Calculated density of states near the Fermi level and Fermi velocity for elemental crystals

Below are density of states near the Fermi level and Fermi velocity for 11 elemental crystals. Every value is a calculated result. The calculations used PBE and were run in FLEUR. Structure relaxation was done in a separate step with PBEsol.

| crystal | structure | DOS within 0.2 eV of the Fermi level (states/eV per atom) | mean Fermi velocity (×10⁵ m/s) |
|---|---|---|---|
| Hg | P6/mmm | 0.2 | 11.4 |
| Au | bcc | 0.3 | 14.0 |
| Zn | fcc | 0.3 | 13.8 |
| Si | I4_1/amd | 0.4 | 12.7 |
| Ta | fcc | 1.2 | 5.7 |
| Ca | hcp | 1.2 | 3.3 |
| Co | bcc | 1.4 | 3.3 |
| Y | R-3m | 1.5 | 2.7 |
| Ca | bcc | 1.5 | 3.0 |
| Pd | Cmcm | 1.6 | 3.3 |
| Ni | P6/mmm | 2.0 | 1.6 |

The density of states near the Fermi level and the Fermi velocity mostly move in opposite directions. Where the density of states near the Fermi level is higher, the Fermi velocity is usually lower. Au and Hg are an example of an exception. Although the density of states near the Fermi level of Au is higher, at 0.3 states/eV per atom against 0.2 states/eV per atom, its Fermi velocity is higher, at 14.0 ×10⁵ m/s against 11.4 ×10⁵ m/s. For Ni, the density of states near the Fermi level is 2.0 states/eV per atom. No other crystal in the table reaches this value. At the other end, Hg has the lowest density of states near the Fermi level, 0.2 states/eV per atom.